The table covers 10 point defects in crystals that contain indium. Their distance to the site's neighbours and change in volume per atom were obtained from calculations with PBEsol in VASP.

```
crystal      crystal structure                                             defect  mean distance to neighbours (Å)  change in volume (%)
AlInAsP                   Pmm2                                             25% Pb                             2.70                 2.408
Sc3In2N5                  R-3m                                              20% C                             2.34                 2.248
InAlN2                     R3m                                            12.5% C                             2.06                 1.540
Sc3InN4                   C2/m                                            6.25% C                             2.27                 0.683
Al2Ga3InSb6               P3m1                                           16.7% Hg                             2.76                 0.334
AlIn3As4                   R3m                                           6.25% Si                             2.52                -0.206
InAs                     I-4m2  12.5% Cd, −1.5% biaxial strain in the (001) plane                             2.59                -0.421
InAgSe2                  I-42d                                             25% Ge                             2.54                -1.057
In3AsP2                 I4/mmm                         Zn-doped, cell of 30 atoms                             2.65                -1.213
AlGaInSb3                 P3m1                          S-doped, cell of 24 atoms                             2.54                -1.697
```

In the table, InAlN2 with 12.5% C has the smallest distance to the site's neighbours, 2.06 Å, and Al2Ga3InSb6 with 16.7% Hg the largest, 2.76 Å. Distance to the site's neighbours and change in volume per atom show no consistent trend with respect to each other here. Splitting the table into the 3 crystals that contain nitrogen and the rest gives mean distances to the site's neighbours of 2.22 Å and 2.61 Å.